Crystals of three elements, mean nearest-neighbour distance, formation energy and density from calculation

We report calculated mean nearest-neighbour distance, formation energy and density for 10 crystals of three elements. Calculations used SevenNet-0 in SevenNet. Mean atomic mass is determined by the formula and was not computed.

| crystal | mean nearest-neighbour distance (Å) | mean atomic mass (u) | formation energy (eV/atom) | density (g/cm³) |
|---|---|---|---|---|
| Al5Ga3N8 (P3m1) | 1.92 | 28.51 | -1.1043 | 4.3 |
| GeSnO4 (P2_12_12) | 1.95 | 42.56 | -1.6092 | 6.5 |
| LaTaO4 (Cmmm) | 2.07 | 63.98 | -3.1013 | 7.0 |
| HfGe5N8 (F-43m) | 1.99 | 46.69 | -0.2204 | 7.1 |
| VMoC2 (P-3m1) | 2.14 | 42.73 | -0.2823 | 7.2 |
| Y2In8Co (P4/mmm) | 3.01 | 105.03 | -0.3312 | 7.4 |
| GaCu3N (Pm-3m) | 2.13 | 54.87 | 0.2187 | 7.5 |
| Zr2ZnCu3 (P-3m1) | 2.66 | 73.08 | -0.1403 | 7.6 |
| Ca2Hg3Si (R-3m) | 3.06 | 118.34 | -0.2834 | 8.1 |
| Ta2NbN3 (P-62m) | 2.12 | 82.80 | -0.9675 | 11.9 |

Crystals with a larger mean nearest-neighbour distance tend to have a higher mean atomic mass. Compared with LaTaO4, VMoC2 has a larger mean nearest-neighbour distance (2.14 Å against 2.07 Å), while its mean atomic mass is lower (42.73 u against 63.98 u). The mean nearest-neighbour distance of Ca2Hg3Si, 3.06 Å, is the maximum of the set. The minimum, 1.92 Å, belongs to Al5Ga3N8. Despite similar mean nearest-neighbour distance (2.14 Å for VMoC2, 2.12 Å for Ta2NbN3), the mean atomic mass differs markedly: 42.73 u against 82.80 u.